The table below gives maximum atomic spin moments for 11 crystals that contain rubidium, calculated with r2SCAN using VASP 6.6.1. The structures used here are not relaxed with the same method. They were relaxed earlier with PBE+U. Unlike the other columns, the mean atomic mass does not come from the calculations but from the formula of each crystal.

```
crystal      structure  mean atomic mass (u)  max. spin moment of an atom (μB)
CsRbFe2F8       P4/nmm                    40                              4.25
Rb2LiCrF6        Fm-3m                    34                              2.86
CsRbMn2O3         Pnma                    54                              4.23
Rb3Mg2FeF9    P6_3/mmc                    35                              3.71
Rb3ZnNi2F9      P4/mmm                    41                              1.78
CsRb3Co2O5        C2/c                    53                              2.81
RbCrSbO4           R-3                    46                              2.87
RbVCdF6           Imma                    40                              1.85
RbNaVO3           Cmcm                    35                              1.04
Rb2MnFe3F10        P-1                    36                              4.61
Rb2Co3SnF12       R-3m                    39                              2.77
```

Knowing the mean atomic mass of a crystal in this table tells you little about its maximum atomic spin moment.